The table lists outward shift of the neighbours and maximum shift of a host atom for 8 carbon vacancies. We compute all values with r2SCAN in VASP.

```
crystal   crystal structure                                      defect  mean outward shift of neighbours (Å)  max. shift of a host atom (Å)
TaNb3C4               Pm-3m  C vacancy (next to 6 Nb), cell of 31 atoms                                 0.115                           0.11
Zr2SnC             P6_3/mmc                 C vacancy, cell of 31 atoms                                 0.076                           0.08
Hf3CN2               P2_1/m                 C vacancy, cell of 23 atoms                                 0.053                           0.07
Ta8C5                  R-3m   C vacancy (site 3 of 3), cell of 25 atoms                                 0.001                           0.06
TiSi4C5                 R3m   C vacancy (site 4 of 5), cell of 39 atoms                                −0.081                           0.09
MoSi3C4                P3m1   C vacancy (site 1 of 4), cell of 31 atoms                                −0.127                           0.19
Ge5C                   P3m1                 C vacancy, cell of 23 atoms                                −0.207                           1.25
Si5Ge2C3                R3m   C vacancy (site 3 of 3), cell of 29 atoms                                −0.259                           1.42
```

- We see a general tendency for a larger maximum shift of a host atom to go with a smaller outward shift of the neighbours.
- The C vacancy in TaNb3C4 and the C vacancy in Ta8C5 do not fit the tendency. With the larger maximum shift of a host atom (0.11 Å against 0.06 Å), the C vacancy in TaNb3C4 still has the larger outward shift of the neighbours (0.115 Å against 0.001 Å).
- Mean outward shift of the neighbours: −0.156 Å for the 3 crystals that contain silicon, 0.008 Å for all others.
- The outward shift of the neighbours is largest for the C vacancy in TaNb3C4 (0.115 Å) and smallest for the C vacancy in Si5Ge2C3 (−0.259 Å).